For 8 point defects in crystals that contain silicon I have put together the distance to the site's neighbours, substitution energy and change in volume per atom below. None of these numbers are measured. They come from r2SCAN calculations run in the unnamed code.

```json
[
  {"crystal": "SiGe", "crystal structure": "P1", "defect": "As-doped, cell of 48 atoms", "mean distance to neighbours (Å)": 2.444, "substitution energy (eV)": 0.5, "change in volume (%)": -0.036},
  {"crystal": "HfPtSi", "crystal structure": "Pnma", "defect": "Ti-doped, cell of 24 atoms", "mean distance to neighbours (Å)": 3.008, "substitution energy (eV)": 0.3, "change in volume (%)": -0.893},
  {"crystal": "Pt2Si3", "crystal structure": "P6_3/mmc", "defect": "Zn-doped, cell of 30 atoms", "mean distance to neighbours (Å)": 2.570, "substitution energy (eV)": 2.4, "change in volume (%)": 0.268},
  {"crystal": "SiO2", "crystal structure": "P3_221", "defect": "Be-doped, cell of 27 atoms", "mean distance to neighbours (Å)": 1.587, "substitution energy (eV)": 6.6, "change in volume (%)": 2.437},
  {"crystal": "CuAgHgSiSe4", "crystal structure": "I-4", "defect": "Bi-doped, cell of 32 atoms", "mean distance to neighbours (Å)": 2.871, "substitution energy (eV)": 0.8, "change in volume (%)": 1.796},
  {"crystal": "HfNi2Si2", "crystal structure": "I4/mmm", "defect": "Zn-doped, cell of 25 atoms", "mean distance to neighbours (Å)": 2.331, "substitution energy (eV)": 1.6, "change in volume (%)": 0.669},
  {"crystal": "SiC", "crystal structure": "zinc blende", "defect": "Cu-doped, cell of 54 atoms", "mean distance to neighbours (Å)": 2.004, "substitution energy (eV)": 5.2, "change in volume (%)": 0.472},
  {"crystal": "Y2Si2O7", "crystal structure": "C2/m", "defect": "Sc-doped, cell of 33 atoms", "mean distance to neighbours (Å)": 2.128, "substitution energy (eV)": 0.4, "change in volume (%)": -2.341}
]
```

The substitution energy ranges from 0.3 eV for Ti-doped HfPtSi up to 6.6 eV for Be-doped SiO2. On the whole, the substitution energy goes up with the change in volume per atom: where the change in volume per atom is larger, the substitution energy is mostly higher too. An example that does not fit is Bi-doped CuAgHgSiSe4, whose change in volume per atom of 1.796 % is larger than the 0.268 % of Zn-doped Pt2Si3, while its substitution energy, at 0.8 eV, is lower than the 2.4 eV of Zn-doped Pt2Si3. The defects are neutral, and their energies refer to atoms exchanged with the pure elements.